# Ionisation energy and minimum direct gap of films with (11-20) faces

Listed are 13 films with (11-20) faces together with their ionisation energy and minimum direct gap. The values were calculated in GPAW with PBE. The structural parameters on which these values rest were obtained in an earlier relaxation with LDA.

| crystal | crystal structure | film | ionisation energy (eV) | minimum direct gap (eV) |
|---|---|---|---|---|
| AlGaSbAs(11-20) | R3m | 8.3 Å | 4.9 | 1.14 |
| Li2NbBiO6(11-20) | R-3 | 10.3 Å | 7.1 | 1.18 |
| AlInAsP(11-20) | R3m | 8.1 Å | 5.2 | 1.69 |
| Si3GeSnC3(11-20) | P3m1 | 6.7 Å | 4.4 | 0.59 |
| Ga2BiAs(11-20) | R3m | 10.5 Å | 4.3 | 0.36 |
| AlGaInAs3(11-20) | – | 8 Å, As at the surface | 5.0 | 1.46 |
| BN(11-20) | wurtzite | 7.7 Å | 6.4 | 4.29 |
| GaSb(11-20) | – | 8 Å, Sb at the surface | 4.8 | 1.32 |
| Ga3SbP2(11-20) | P3m1 | 4.0 Å | 5.3 | 1.78 |
| Na2BrCl(11-20) | R-3m | 15.9 Å | 6.0 | 4.13 |
| SnPbTe2(11-20) | R-3m | 8.9 Å | 4.5 | 0.66 |
| AlGaO3(11-20) | R3c | 4.9 Å | 6.8 | 2.13 |
| LiBSe2(11-20) | P3m1 | 8.8 Å | 4.4 | 1.28 |

A tendency can be seen for the ionisation energy to be higher in those crystals whose minimum direct gap is larger. AlInAsP(11-20) and Li2NbBiO6(11-20) illustrate that the relation is not strict: AlInAsP(11-20) has the larger minimum direct gap of the two (1.69 eV against 1.18 eV), yet the lower ionisation energy (5.2 eV against 7.1 eV). Among the crystals listed, Li2NbBiO6(11-20) has the highest ionisation energy, at 7.1 eV, and Ga2BiAs(11-20) the lowest, at 4.3 eV.